## Calculated Poisson's ratio and transverse speed of sound for crystals of three elements

The following table collects the Poisson's ratio and transverse speed of sound for 16 crystals of three elements. Every entry comes from a calculation with PBEsol in the unnamed code.

| crystal | Poisson's ratio | transverse speed of sound (km/s) |
|---|---|---|
| Cd5S4O (I-4m2) | 0.3870 | 1.79 |
| ZnGeSb2 (I-42d) | 0.2746 | 2.21 |
| Ni2CuSn3 (R-3c) | 0.3182 | 2.37 |
| LaNbS4 (C2/c) | 0.3343 | 2.49 |
| YScCu2 (P4/mmm) | 0.3019 | 2.58 |
| TiAl2Pt (P3m1) | 0.3244 | 2.59 |
| Co2IrSn3 (Cmmm) | 0.2785 | 2.76 |
| Y3GaO (Pm-3m) | 0.2566 | 3.04 |
| RhIrMo6 (Pm-3) | 0.3319 | 3.05 |
| MnAl2Ir (P4/mmm) | 0.2686 | 3.39 |
| WPN (P3m1) | 0.2583 | 3.80 |
| Al5InP6 (C222) | 0.2802 | 3.89 |
| Al2FeRh (Heusler) | 0.2555 | 4.06 |
| TaW2Si6 (Fmmm) | 0.1854 | 4.24 |
| Ca2Ti2O5 (P4/mmm) | 0.2963 | 4.25 |
| W2MoSi6 (C222) | 0.2195 | 4.25 |

In most rows, the transverse speed of sound is lower when the Poisson's ratio is higher. This is a tendency rather than a strict rule. An exception appears with RhIrMo6 and ZnGeSb2. Although RhIrMo6 has the higher Poisson's ratio (0.3319 against 0.2746), its transverse speed of sound of 3.05 km/s is higher than the 2.21 km/s of ZnGeSb2. The mean transverse speed of sound is 4.10 km/s for the 3 crystals that contain tungsten and 2.96 km/s for those that do not.